Net spin moment per atom and volume per atom of crystals that contain manganese

PBE+U calculations with VASP were performed for 9 crystals that contain manganese, and the resulting net spin moment per atom and volume per atom are given in the table.

```
crystal             net moment per atom (μB)  volume per atom (Å³)
VMnTl2F7 (Imma)                          0.6                  17.0
MnNiBi2O6 (P2_1/c)                       0.5                  12.0
LiMnCuO3 (C2/m)                          0.0                   9.7
MnO (rock salt)                          2.5                  11.5
VMn3P4O16 (Pm)                           0.6                  12.2
SrMn2Fe2O8 (R-3)                         0.0                  13.6
Sr2MnGe2O8 (P4bm)                        0.2                  15.1
SrMn2O4 (Pnma)                           1.1                  11.9
MnHg2As2O9 (I4cm)                        0.2                  16.3
```

No clear relation between volume per atom and net spin moment per atom is apparent in this set.